Sheets that contain rhenium: layer spacing and mean nearest-neighbour distance

The table lists the layer spacing and mean nearest-neighbour distance of 13 sheets that contain rhenium. We calculate all values with PBE+D3(BJ) in VASP 6.6.1.

```
crystal        form  layer spacing (Å)  mean nearest-neighbour distance (Å)
ReWTe2S2   2 layers               6.88                                 2.49
ReMo3S8    2 layers               6.02                                 2.40
ReTeS      3 layers               6.60                                 2.50
ReMoSe4    2 layers               6.41                                 2.51
ReW3Se2S6  2 layers               6.17                                 2.42
ReMoSe2S2  2 layers               6.26                                 2.43
ReWSe4     2 layers               6.48                                 2.52
ReMoSeS3   2 layers               6.08                                 2.41
ReSeS      3 layers               6.30                                 2.44
NbReMo2S8  2 layers               6.03                                 2.40
TaReS4     2 layers               6.06                                 2.40
ReMo2S6    2 layers               5.99                                 2.39
ReWMo2S8   2 layers               6.03                                 2.40
```

The layer spacing and the mean nearest-neighbour distance mostly rise together: a larger layer spacing usually comes with a larger mean nearest-neighbour distance. The trend breaks for ReWTe2S2 and ReMoSe4. Although the layer spacing of ReWTe2S2 is larger (6.88 Å, compared with 6.41 Å for ReMoSe4), the mean nearest-neighbour distance of ReWTe2S2 is smaller (2.49 Å, compared with 2.51 Å). At 2.52 Å, the mean nearest-neighbour distance of ReWSe4 is the largest mean nearest-neighbour distance in the table. The smallest mean nearest-neighbour distance belongs to ReMo2S6, with 2.39 Å.